### Elastic constant C44 and Debye temperature across crystals of space group P4/nmm

Calculations with PET-OMAD-S in UPET supplied the elastic constant C44 and Debye temperature for the 13 crystals of space group P4/nmm listed here.

```
crystal,C44 (GPa),elastic Debye temperature (K)
WO3,58,510
RuWN,68,448
NaAlSi,20,387
TiWN,89,427
YCuAs2,29,311
BaMgSi,17,269
HfCd,62,234
HfTaN,55,305
CaZnAsF,30,337
SrIF,11,189
TaVN,129,527
KMgP,15,350
KCdSb,10,171
```

The spread in Debye temperature is bounded by KCdSb, at 171 K, and TaVN, at 527 K. Crystals with a higher elastic constant C44 tend, on the whole, to have a higher Debye temperature as well. One departure from the rule concerns HfCd and NaAlSi. Although HfCd has the higher elastic constant C44 (62 GPa, compared with 20 GPa), its Debye temperature of 234 K is lower than the 387 K of NaAlSi. The 3 crystals that contain tungsten have a mean Debye temperature of 462 K, the others one of 308 K.